Work function and density of states near the Fermi level of 19 films that contain silicon, from r2SCAN calculations in the unnamed code. Before these calculations, all structures were relaxed with PBE.

```
crystal            crystal structure                    film  work function (eV)  DOS within 0.2 eV of the Fermi level (states/eV per atom)
Ta3SiGe5(001)                     C2                  20.3 Å                 4.5                                                       0.44
Mn2SiGe(100)                    P2_1                   4.6 Å                 4.3                                                       0.52
Si3GeC2(100)                   I-4m2                   9.8 Å                 4.6                                                       0.12
Si3GeSnC3(11-20)                P3m1                   8.4 Å                 4.8                                                       0.20
Co2NiSi6(100)                 I4/mmm                   3.8 Å                 4.8                                                       0.44
CoNiSiGe(100)                   P2_1                  13.7 Å                 4.8                                                       0.43
NiPdSi(10-10)                  P-62m                   5.3 Å                 4.7                                                       0.38
Ni2Si(110)              antifluorite                   5.6 Å                 4.8                                                       0.35
TaW2MoSi8(100)                     –  9 Å, Ta at the surface                 4.1                                                       0.46
Ti2SiGe(010)                    C2/m                   7.3 Å                 4.2                                                       0.76
TiReSi(10-10)                  P-62m                  19.7 Å                 4.6                                                       0.44
Ti3Co2NiSi3(110)                Amm2                   3.5 Å                 3.9                                                       0.69
PdPt5Si3(100)                     C2                  12.3 Å                 5.2                                                       0.33
CaSi2(11-20)                    R-3m                   3.9 Å                 3.7                                                       0.46
Zr3VRu3Si2(10-10)              P-62m                  22.9 Å                 3.4                                                       0.68
VSiGe(110)                      F222                   8.2 Å                 4.4                                                       0.75
NbW2MoSi8(100)                     –  9 Å, Nb at the surface                 4.0                                                       0.42
Ni3PdSi4(010)                 P2_1/m                   3.4 Å                 4.6                                                       0.58
PdPtSiGe(010)                 Pmc2_1                  12.3 Å                 4.7                                                       0.44
```

Where density of states near the Fermi level is higher, work function is mostly smaller. For Ni3PdSi4(010) the density of states near the Fermi level is higher than for NbW2MoSi8(100) (0.58 states/eV per atom, 0.42 states/eV per atom), but the work function is larger (4.6 eV, 4.0 eV).